Tabulated Fermi velocity and mean nearest-neighbour distance of crystals that contain aluminium

The following table contains calculated values of the Fermi velocity and mean nearest-neighbour distance for 10 crystals that contain aluminium. The calculations were performed in VASP with LDA.

| crystal | structure | mean Fermi velocity (×10⁵ m/s) | mean nearest-neighbour distance (Å) |
|---|---|---|---|
| ZnAl | P4/mmm | 13.90 | 2.59 |
| AlCu | WC type | 8.23 | 2.54 |
| AlNi | R-3m | 6.68 | 2.46 |
| AlCuPt2 | P4/mmm | 6.09 | 2.62 |
| Al2PtRh | P4/mmm | 5.99 | 2.59 |
| TiAlCu2 | P4mm | 3.77 | 2.50 |
| Al2CoIr | Heusler | 3.52 | 2.51 |
| Al3Mo | I4/mmm | 3.16 | 2.65 |
| VAl3 | I4/mmm | 2.15 | 2.62 |
| AlNi2Ru | Heusler | 1.41 | 2.48 |

No clear relation between mean nearest-neighbour distance and Fermi velocity is apparent in this table. The Fermi velocity ranges from 1.41 ×10⁵ m/s for AlNi2Ru to 13.90 ×10⁵ m/s for ZnAl.